Calculated density, mean nearest-neighbour distance and band gap of crystals of space group Immm

This table holds calculated density, mean nearest-neighbour distance and band gap for 8 crystals of space group Immm. The calculations used rev-vdW-DF2 as implemented in VASP.

```
crystal   density (g/cm³)  mean nearest-neighbour distance (Å)  band gap (eV)
NiPdW2O8              8.2                               1.9478            0.0
Ga3Sb2N               6.4                               2.3908            0.0
NbI2Cl2               4.7                               2.5316            0.9
TaI2Cl2               5.6                               2.5287            1.0
Ca2MgSe3              3.9                               2.8359            2.2
Ca2MgS3               2.6                               2.7077            2.5
ZnCd2F6               6.0                               2.2308            2.9
ZnSn2F6               5.1                               2.1572            3.0
```

A higher density mostly goes with a smaller mean nearest-neighbour distance in this table. Ga3Sb2N runs against this: its density is higher than that of ZnSn2F6 (6.4 g/cm³ against 5.1 g/cm³), yet its mean nearest-neighbour distance is larger (2.3908 Å against 2.1572 Å). Range of the mean nearest-neighbour distance: from 1.9478 Å for NiPdW2O8 to 2.8359 Å for Ca2MgSe3.